### Volume per atom, maximum zone-centre phonon frequency without LO shift and minimum direct gap of crystals that contain tin

For 9 crystals that contain tin, r2SCAN calculations in the unnamed plane-wave code yield the volume per atom, maximum zone-centre phonon frequency without LO shift and minimum direct gap shown in the table.

```
crystal        structure  volume per atom (Å³)  max. phonon at Γ, no LO shift (cm⁻¹)  minimum direct gap (eV)
BaSnP2O8            C2/m                14.202                                  1187                     4.92
Mg2SnO4             Pbam                11.092                                   704                     3.74
Ba2TiSnO6           P4mm                13.563                                   734                     3.49
ZrSn3C4            P-43m                16.262                                   701                     2.49
HfSn3O8            P-42m                11.323                                   736                     2.48
SnO2                Pbca                12.627                                   766                     2.03
Sr2CaGa3Sn3H3         R3                21.512                                  1277                     0.90
SiSn              P6_3mc                27.205                                   353                     0.64
SnPb6S7             R-3m                26.354                                   237                     0.48
```

At 4.92 eV, the minimum direct gap of BaSnP2O8 is the largest in the set. SnPb6S7 has the smallest, 0.48 eV. In general, where the minimum direct gap is larger, the volume per atom is smaller. BaSnP2O8 and HfSn3O8 go the other way. BaSnP2O8 has the larger minimum direct gap, 4.92 eV against 2.48 eV, and still its volume per atom is larger, 14.202 Å³ against 11.323 Å³. The mean minimum direct gap is 3.33 eV over the 5 crystals that contain oxygen and 1.13 eV over the others.